**Screening of crystals that contain ruthenium by density of states near the Fermi level, degree of spin polarisation near the Fermi level and net spin moment per atom**

This table brings together the density of states near the Fermi level, degree of spin polarisation near the Fermi level and net spin moment per atom of 8 crystals that contain ruthenium. The numbers come from calculations with revPBE in FLEUR MaX-R8.1. The geometries used here come from an earlier relaxation with PBE.

\begin{tabular}{lrrrr}
\hline
crystal & structure & DOS within 0.2 eV of the Fermi level (states/eV per atom) & degree of spin polarisation (\%) & net moment per atom (μB) \\
\hline
MnAlRu6 & P4/mmm & 1.2 & 6.91 & 0.09 \\
Al4CoNi2Ru & R-3m & 0.5 & 12.70 & 0.15 \\
CoRu7 & Pmmm & 1.2 & 6.62 & 0.15 \\
Sr2RuSnO6 & C2/m & 0.5 & 99.94 & 0.20 \\
CoRuH3 & Cmcm & 0.7 & 63.06 & 0.44 \\
IrRu & CsCl type & 1.7 & 3.47 & 0.64 \\
MnCo2RuGe2 & P-3m1 & 0.4 & 68.79 & 0.85 \\
MnCo2RuPb2 & P-3m1 & 0.5 & 17.15 & 0.94 \\
\hline
\end{tabular}

IrRu stands out with the highest density of states near the Fermi level in the table (1.7 states/eV per atom), and MnCo2RuGe2 has the lowest density of states near the Fermi level (0.4 states/eV per atom). On the whole, the degree of spin polarisation near the Fermi level and the density of states near the Fermi level run against each other: where the degree of spin polarisation near the Fermi level is higher, the density of states near the Fermi level tends to be lower. Compare CoRuH3 with Al4CoNi2Ru: the degree of spin polarisation near the Fermi level is higher for CoRuH3 (63.06 % against 12.70 %), while the density of states near the Fermi level is higher (0.7 states/eV per atom against 0.5 states/eV per atom). For the 5 entries that contain cobalt, the mean density of states near the Fermi level comes to 0.7 states/eV per atom, while the remaining crystals average 1.1 states/eV per atom.